Calculated mean nearest-neighbour distance and surface energy for films with (11-20) faces

Below you'll find mean nearest-neighbour distance and surface energy for 8 films with (11-20) faces. These are calculated values (PET-OMat-S, run in UPET).

```
crystal,crystal structure,film,mean nearest-neighbour distance (Å),surface energy (J/m²)
MoC(11-20),WC type,10.2 Å,2.133,3.45
SiC3(11-20),R3m,7.1 Å,1.586,1.95
Al6Ni(11-20),R-3m,5.6 Å,2.608,1.05
AlGaInP3(11-20),P3m1,4.0 Å,2.350,0.55
InHg(11-20),R-3m,7.4 Å,3.108,0.29
Zn3BeSeS3(11-20),P3m1,9.4 Å,2.247,0.24
Li2ICl(11-20),R-3m,10.0 Å,2.542,0.14
KBrO3(11-20),R3m,18.1 Å,1.908,0.09
```

There's no clear trend linking the mean nearest-neighbour distance to the surface energy among these crystals. MoC(11-20) has the highest surface energy in the table (3.45 J/m²), and KBrO3(11-20) has the lowest surface energy (0.09 J/m²).